## Crystals of space group Immm and their computed formation energy and maximum zone-centre phonon frequency without LO shift

Here is what I got for 12 crystals of space group Immm. The table lists their formation energy and maximum zone-centre phonon frequency without LO shift, all calculated with MACE-MPA-0 in MACE 0.3.16.

| crystal | formation energy (eV/atom) | max. phonon at Γ, no LO shift (cm⁻¹) |
|---|---|---|
| Co2Rh | 0.061 | 212 |
| Zn2BeSe3 | -0.352 | 245 |
| Cu4Pt | -0.082 | 218 |
| Sr2PdO3 | -2.179 | 522 |
| TaNb2Al9 | -0.409 | 371 |
| Zr2HfSe6 | -1.041 | 192 |
| SiSn3S8 | -0.186 | 341 |
| GaSbSe3 | -0.167 | 152 |
| TiNb2N3 | -1.237 | 505 |
| HfTi3O8 | -3.296 | 766 |
| VW2N3 | -0.354 | 617 |
| ZrNbGe2S8 | -0.569 | 341 |

Co2Rh has the highest formation energy in the table at 0.061 eV/atom, and HfTi3O8 has the lowest formation energy at -3.296 eV/atom. The formation energy and the maximum zone-centre phonon frequency without LO shift run against each other fairly well: a higher formation energy mostly means a lower maximum zone-centre phonon frequency without LO shift, with some exceptions. I'd point to SiSn3S8 and Zr2HfSe6 as one exception. The formation energy is -0.186 eV/atom for SiSn3S8 and -1.041 eV/atom for Zr2HfSe6, while the maximum zone-centre phonon frequency without LO shift is 341 cm⁻¹ for SiSn3S8 and 192 cm⁻¹ for Zr2HfSe6, so the maximum zone-centre phonon frequency without LO shift of SiSn3S8 is higher despite its higher formation energy. Zn2BeSe3 and VW2N3 have nearly the same formation energy (-0.352 eV/atom and -0.354 eV/atom), but their maximum zone-centre phonon frequency without LO shift differs clearly: 245 cm⁻¹ against 617 cm⁻¹.